### Crystals that contain yttrium: formation energy and band gap

Each row of the table is one of 6 crystals that contain yttrium, and the columns give the formation energy and band gap. These numbers were not measured but calculated, with PBE+D3(BJ) in GPAW. We should add that whether every one of these crystals can be made is not something these calculations reveal. Some of them are only on paper.

```
crystal            formation energy (eV/atom)  band gap (eV)
YNbTe2Se2 (P-6m2)                       -0.77           0.00
YAgNF (P3m1)                            -0.98           0.00
YCuCl4 (P2/m)                           -1.70           1.25
Y2SeS2 (P-3m1)                          -1.66           1.48
KYTaInO6 (P4mm)                         -2.54           2.15
YIO (P4/nmm)                            -2.97           3.42
```

Of all the crystals in the table, YNbTe2Se2 has the highest formation energy, at -0.77 eV/atom, and YIO has the lowest formation energy, at -2.97 eV/atom. Comparing any two crystals in the table, the one with the larger band gap will usually have the lower formation energy. This is a general pattern rather than a rule without exceptions. Y2SeS2 does not follow this pattern. Its band gap of 1.48 eV is larger than the 1.25 eV of YCuCl4, yet its formation energy, -1.66 eV/atom, is higher than that of YCuCl4 (-1.70 eV/atom).